Calculations with PET-MAD-S 1.6 in UPET 0.3.1 were carried out for 10 crystals that contain bromine, and the resulting mean nearest-neighbour distance and minimum optical phonon frequency are tabulated below.

```
crystal,structure,mean nearest-neighbour distance (Å),min. optical phonon at Γ (cm⁻¹)
Cs2BrF,R-3m,3.206,49.88
Na4PBr2N,P3m1,2.538,44.51
Ca5Br8Cl2,P4/n,2.921,33.87
CaBrCl,Cmmm,2.793,10.26
Cs2PtBr3F3,Fmm2,2.465,-34.09
RbIBr2,P4/mmm,2.910,-37.97
NaLiB2Br8,Amm2,2.148,-39.10
K2CuBiBr6,Fm-3m,2.890,-41.09
SrHgBr3,R3c,3.026,-88.37
Cs2HgGeBr6,P4/mmm,2.988,-102.19
```

The highest minimum optical phonon frequency in the table is found for Cs2BrF, at 49.88 cm⁻¹, and the lowest minimum optical phonon frequency for Cs2HgGeBr6, at −102.19 cm⁻¹. The minimum optical phonon frequency and the mean nearest-neighbour distance appear to vary independently of each other in this set. Imaginary phonon frequencies are listed in the table as negative numbers. Where one appears, the structure cannot be regarded as stable in the form considered.